The table listed the mean nearest-neighbour distance, density and formation energy of 18 crystals that contain copper, calculated with PBEsol in GPAW. Mean atomic masses were taken from the composition given by each formula and were not part of the calculated results.

| crystal | structure | mean atomic mass (u) | mean nearest-neighbour distance (Å) | density (g/cm³) | formation energy (eV/atom) |
|---|---|---|---|---|---|
| Al2Ni2Cu3Pt3 | Pm | 95 | 2.537 | 12.1 | -0.2124 |
| CaHfCu7Hg3 | Pm | 105 | 2.557 | 10.7 | -0.0386 |
| Co2Cu3Ag | Pm | 69 | 2.507 | 9.6 | 0.2070 |
| Cu3Sn | Fm-3m | 77 | 2.625 | 9.2 | 0.0280 |
| NbMnCo3Cu3 | P-4m2 | 64 | 2.525 | 9.1 | 0.0423 |
| Cu3SbTe4 | Pm-3m | 103 | 2.836 | 7.5 | 0.2132 |
| ZnGaCu | Pmmm | 66 | 2.485 | 7.0 | -0.0015 |
| NaCuHgTe2 | P-4m2 | 108 | 2.812 | 6.5 | -0.1699 |
| InCuO2 | P6_3/mmc | 53 | 1.922 | 6.4 | -1.1500 |
| Cu2HgPbS4 | I-42m | 83 | 2.354 | 6.3 | -0.2484 |
| Al3NiCu3 | Cm | 47 | 2.484 | 6.3 | -0.3098 |
| CuSnO3 | C2/m | 46 | 1.977 | 6.2 | -1.1265 |
| YCuAsP | P4/nmm | 65 | 2.580 | 6.2 | -0.9603 |
| Al3Cu4 | C2/m | 48 | 2.534 | 6.2 | -0.1602 |
| CuBr | zinc blende | 72 | 2.430 | 5.4 | -0.3326 |
| KNaY4Cu2S8 | Amm2 | 50 | 2.545 | 3.9 | -1.7140 |
| Li2Ga4CuAgS8 | Amm2 | 45 | 2.321 | 3.8 | -0.7803 |
| Li2VCuS4 | P-42m | 32 | 2.254 | 2.3 | -0.9364 |

Cu3SbTe4 showed the highest formation energy in the table (0.2132 eV/atom), while the lowest formation energy, -1.7140 eV/atom, was found for KNaY4Cu2S8. Crystals with a higher density tended to have a higher formation energy as well. Not every crystal followed this tendency. Al2Ni2Cu3Pt3, with a density of 12.1 g/cm³, had a higher density than Cu3SbTe4 (7.5 g/cm³), yet its formation energy of -0.2124 eV/atom was lower than the 0.2132 eV/atom of Cu3SbTe4.